For 10 films that contain silicon, the density of states near the Fermi level and work function were computed with LDA, using SIESTA. The results are given in the table. The crystal structures had been relaxed with PBEsol before these calculations.

| crystal | crystal structure | film | DOS within 0.2 eV of the Fermi level (states/eV per atom) | work function (eV) |
|---|---|---|---|---|
| CoNiSi2(010) | Pmc2_1 | 5.8 Å | 0.739 | 4.3 |
| MnSi(001) | P2_13 | 4.5 Å | 0.686 | 4.5 |
| TiSi2(010) | Fddd | 10.2 Å | 0.569 | 4.6 |
| TiPdSi2(010) | Pmc2_1 | 9.5 Å | 0.568 | 4.7 |
| Si5Pb(11-20) | P3m1 | 4.0 Å | 0.547 | 4.5 |
| W2Si3Ge(010) | Amm2 | 9.1 Å | 0.525 | 4.5 |
| TiNbSi4(100) | Pmma | 7.1 Å | 0.455 | 4.5 |
| Co2NiSi6(10-10) | P-3m1 | 13.0 Å | 0.372 | 4.9 |
| CoNi2IrSi8(100) | – | 8 Å, Ir at the surface | 0.329 | 5.1 |
| HfTiSi4(001) | C2/m | 19.2 Å | 0.283 | 4.7 |

Crystals with a larger work function mostly have a lower density of states near the Fermi level, though this is a tendency and not a strict rule. Compare TiPdSi2(010) with TiNbSi4(100). Although TiPdSi2(010) has the larger work function (4.7 eV versus 4.5 eV), its density of states near the Fermi level of 0.568 states/eV per atom is higher than the 0.455 states/eV per atom of TiNbSi4(100). TiSi2(010) and W2Si3Ge(010) do not follow the tendency either. Although the work function of TiSi2(010) is larger (4.6 eV versus 4.5 eV), TiSi2(010) has a density of states near the Fermi level that is higher than that of W2Si3Ge(010), 0.569 states/eV per atom versus 0.525 states/eV per atom.